# Computed work function and density of states near the Fermi level for a set of films with (100) faces

The following table reports the work function and density of states near the Fermi level of 11 films with (100) faces. All values were computed at the PBE level with VASP. The crystal structures had previously been relaxed with LDA.

```
crystal	crystal structure	film	work function (eV)	DOS within 0.2 eV of the Fermi level (states/eV per atom)
CaZnBeGe2(100)	P4/nmm	8.1 Å	3.939	0.26
Au(100)	I4/mmm	15.2 Å	4.885	0.31
Pt2SiGe(100)	Pmn2_1	5.4 Å	4.739	0.43
ZrHfAs4(100)	Pmn2_1	5.5 Å	4.487	0.43
V5Se2O8(100)	–	11 Å, Se at the surface	4.891	0.44
NbMoAs2(100)	Imm2	5.0 Å	4.461	0.44
HfSi(100)	Pnma	10.2 Å	2.759	0.49
BaZrGe2(100)	Pmn2_1	7.8 Å	2.781	0.50
VO2(100)	–	11 Å, O at the surface	5.634	0.65
SrCaSi2(100)	–	9 Å, Ca at the surface	3.469	0.75
Co4Ru3(100)	C2/m	12.4 Å	4.826	1.63
```

Of all entries, VO2(100) shows the largest work function, 5.634 eV, and HfSi(100) the smallest, 2.759 eV. We find no systematic dependence of the work function on the density of states near the Fermi level among these crystals. Averaged over the 3 crystals that contain silicon, the work function is 3.656 eV, and over the others 4.488 eV.